Here are minimum optical phonon frequency, Debye temperature and Young's modulus for 12 crystals that contain tin. All values come from PET-MAD-S 1.6 calculations run in UPET.

<table>
<tr><th>crystal</th><th>structure</th><th>min. optical phonon at Γ (cm⁻¹)</th><th>elastic Debye temperature (K)</th><th>Young's modulus (GPa)</th></tr>
<tr><td>HgSnTeSe</td><td>P4/mmm</td><td>-75.33</td><td>182.6</td><td>57.04</td></tr>
<tr><td>SnPbTeS</td><td>C2/m</td><td>-31.68</td><td>202.4</td><td>61.73</td></tr>
<tr><td>Si7Ge2Sn7</td><td>P3m1</td><td>20.10</td><td>277.4</td><td>73.31</td></tr>
<tr><td>SnPb6Te7</td><td>R-3m</td><td>21.99</td><td>165.2</td><td>51.86</td></tr>
<tr><td>CuAu2Sn</td><td>P4mm</td><td>41.42</td><td>139.4</td><td>44.28</td></tr>
<tr><td>ZrTi2SnS8</td><td>C2/m</td><td>58.50</td><td>340.1</td><td>73.34</td></tr>
<tr><td>GeSn3C2</td><td>Cmc2_1</td><td>59.39</td><td>351.2</td><td>132.42</td></tr>
<tr><td>ZnSnAs2</td><td>I-42d</td><td>71.63</td><td>275.4</td><td>82.44</td></tr>
<tr><td>Hf2SnN4</td><td>Imma</td><td>76.41</td><td>436.9</td><td>240.12</td></tr>
<tr><td>LiAlPtSn</td><td>F-43m</td><td>111.14</td><td>155.4</td><td>34.69</td></tr>
<tr><td>HfGe2SnO8</td><td>I-4</td><td>125.12</td><td>501.4</td><td>217.82</td></tr>
<tr><td>Mg4SnN4</td><td>P-43m</td><td>199.52</td><td>673.5</td><td>214.15</td></tr>
</table>

On the whole, crystals with a higher Young's modulus also have a higher Debye temperature, though not every pair follows this. Not every pair follows it. For Hf2SnN4 the Young's modulus is 240.12 GPa and for Mg4SnN4 it is 214.15 GPa, but the Debye temperature of Hf2SnN4 (436.9 K) is lower than that of Mg4SnN4 (673.5 K). In the phonon table below, any negative frequency is an imaginary frequency. Where one shows up, the structure isn't stable as it is. Calculations of this kind don't show whether all of these crystals can be made, and some exist only on paper.